# Table of formation energy and net spin moment per atom: crystals of space group P4/nmm that contain silicon

Using GPAW 26.7.0 at the PBEsol level, I obtained the formation energy and net spin moment per atom of 6 crystals of space group P4/nmm that contain silicon, as listed below. I obtained the mean atomic mass from the formula of each crystal, not from the calculations.

```
crystal     mean atomic mass (u)  formation energy (eV/atom)  net moment per atom (μB)
CeFeSi                        75                     −0.6284                     0.026
YMnSi                         57                     −0.6215                     0.609
LaMnSi                        74                     −0.5088                     0.601
CaMnSi                        41                     −0.3724                     0.598
Mn2GaCo4Si                    55                     −0.3515                     1.126
SrMnSi                        57                     −0.3035                     0.664
```

I find the largest net spin moment per atom for Mn2GaCo4Si (1.126 μB) and the smallest for CeFeSi (0.026 μB). In most cases, the crystal with the larger net spin moment per atom also has the higher formation energy. Not every pair follows this. For YMnSi the net spin moment per atom is 0.609 μB and for CaMnSi it is 0.598 μB, so YMnSi has the larger net spin moment per atom, yet the formation energy of YMnSi, −0.6215 eV/atom, is lower than that of CaMnSi, −0.3724 eV/atom. Although LaMnSi and CaMnSi have nearly equal net spin moments per atom, 0.601 μB and 0.598 μB, their formation energies of −0.5088 eV/atom and −0.3724 eV/atom are clearly different.